### Numerical experiment: change in volume per atom and distance to the site's neighbours of gallium-doped crystals

For each of 10 gallium-doped crystals, the change in volume per atom and distance to the site's neighbours were calculated with r2SCAN in the unnamed code and entered in the table below.

```
crystal      crystal structure                                                                 defect  change in volume (%)  mean distance to neighbours (Å)
Zn3CdHg4Te8                R3m                                             Ga-doped, cell of 48 atoms                  0.00                           2.6967
MoSiGe                    I4mm                                             Ga-doped, cell of 27 atoms                  0.65                           2.6923
VZn3                Cu3Au type                                             Ga-doped, cell of 32 atoms                  0.09                           2.6825
ZnCu2GeTe4                 I-4                                             Ga-doped, cell of 32 atoms                  1.07                           2.6613
Zn2HgTe2Se                  Cm  Ga-doped, +4.5% biaxial strain in the (10-10) plane, cell of 24 atoms                 -0.38                           2.6126
Si4Ge5Sn                 I-4m2                                             Ga-doped, cell of 30 atoms                  0.46                           2.4412
Si7Sn                     P3m1                                             Ga-doped, cell of 32 atoms                  0.20                           2.4001
VCr2AlO6                    R3                                             Ga-doped, cell of 40 atoms                  0.79                           1.9908
SiSn6O8                  F-43m                                             Ga-doped, cell of 30 atoms                 -2.00                           1.8760
Na7Al3O8                   P-1                                             Ga-doped, cell of 36 atoms                  0.70                           1.8564
```

As far as this table goes, the distance to the site's neighbours does not follow the change in volume per atom in any clear way. Of the crystals in the table, Ga-doped ZnCu2GeTe4 has the largest change in volume per atom, at 1.07 %, and Ga-doped SiSn6O8 the smallest, at -2.00 %.